Table of mean nearest-neighbour distance and in-plane Young's modulus for single layers that contain chlorine

For 9 single layers that contain chlorine, the table gives the mean nearest-neighbour distance and in-plane Young's modulus as calculated with SevenNet-l3i5 in SevenNet 0.13.0.

| crystal | mean nearest-neighbour distance (Å) | in-plane Young's modulus (N/m) |
|---|---|---|
| TiCl3 | 2.431 | 17.02 |
| VCl3 | 2.386 | 20.39 |
| TiCrCl6 | 2.381 | 23.72 |
| VCrCl6 | 2.363 | 26.73 |
| FeBrCl | 2.517 | 31.22 |
| CrCl3 | 2.361 | 35.51 |
| CoBrCl | 2.503 | 37.28 |
| NiBrCl | 2.456 | 41.03 |
| ZrHfN2Cl2 | 2.346 | 99.93 |

Across these crystals, the in-plane Young's modulus gives no clear indication of the mean nearest-neighbour distance. In the table, the highest in-plane Young's modulus belongs to ZrHfN2Cl2 (99.93 N/m) and the lowest in-plane Young's modulus to TiCl3 (17.02 N/m).